### Density and volume per atom in a set of crystals that contain arsenic

The following table holds calculated values. It gives the density and volume per atom for 13 crystals that contain arsenic. The calculations used PBE in VASP. The mean atomic mass is fixed by the composition. It was not calculated.

| crystal | structure | mean atomic mass (u) | density (g/cm³) | volume per atom (Å³) |
|---|---|---|---|---|
| BiAs | zinc blende | 142.0 | 6.3 | 37.7 |
| In3Sb2As | Amm2 | 110.5 | 6.1 | 30.2 |
| LaAs | rock salt | 106.9 | 6.0 | 29.7 |
| Sb3As2 | R-3c | 103.0 | 5.9 | 29.0 |
| Tl2As | I4/mmm | 161.2 | 9.3 | 28.8 |
| Ga4Sb3As | P-43m | 89.9 | 5.2 | 28.4 |
| AlIn3As4 | I-42m | 83.9 | 5.0 | 28.0 |
| SbAs2 | fluorite | 90.5 | 5.8 | 26.1 |
| Ga2InAs3 | P3m1 | 79.8 | 5.1 | 25.8 |
| LuGaAs2 | P4/mmm | 98.6 | 7.4 | 22.3 |
| ScAl2Sb2As | P-3m1 | 69.6 | 5.3 | 21.6 |
| As3O2 | P6_3/mmc | 51.4 | 5.3 | 15.9 |
| B3AsN2 | I-4m2 | 22.6 | 4.5 | 8.3 |

The highest density belongs to Tl2As. The lowest density belongs to B3AsN2. In most cases, the crystal with the higher density also has the higher mean atomic mass. As3O2 and AlIn3As4 go against this tendency. The density of As3O2 is higher, at 5.3 g/cm³ against 5.0 g/cm³. Yet its mean atomic mass is lower, at 51.4 u against 83.9 u. Why is AlIn3As4 the less dense crystal? Its atoms are heavier than those of As3O2. But they also occupy more space, with 28.0 Å³ per atom against 15.9 Å³. Density equals mean atomic mass over volume per atom. The larger volume outweighs the larger mass. The tendency also fails for LuGaAs2 and In3Sb2As. Here LuGaAs2 has a higher density (7.4 g/cm³ versus 6.1 g/cm³). Its mean atomic mass, however, is lower (98.6 u versus 110.5 u). For In3Sb2As, the volume per atom is 30.2 Å³. For LuGaAs2, it is 22.3 Å³. This gap in volume makes In3Sb2As less dense, even with its heavier atoms. Density is simply mean atomic mass over volume per atom.